**Calculated volume per atom and band gap of crystals of space group Imm2**

The table below lists the volume per atom and band gap of 6 crystals of space group Imm2, which we calculate with N12 in VASP.

| crystal | volume per atom (Å³) | band gap (eV) |
|---|---|---|
| ZrCrMoN3 | 10.021 | 0.00 |
| ZrWMoN3 | 10.989 | 0.00 |
| ZrVMoN3 | 10.288 | 0.00 |
| Al3As2P | 21.378 | 1.48 |
| Al3BiAs2 | 25.068 | 0.57 |
| Al3SbAs2 | 24.241 | 1.07 |

For the crystals that contain molybdenum, 3 in number, the mean band gap is 0.00 eV, while the remaining crystals average 1.04 eV. The band gap and the volume per atom largely go together: a larger band gap usually comes with a larger volume per atom. An exception is Al3As2P: its band gap of 1.48 eV is larger than that of Al3BiAs2 (0.57 eV), while its volume per atom of 21.378 Å³ is smaller than that of Al3BiAs2 (25.068 Å³).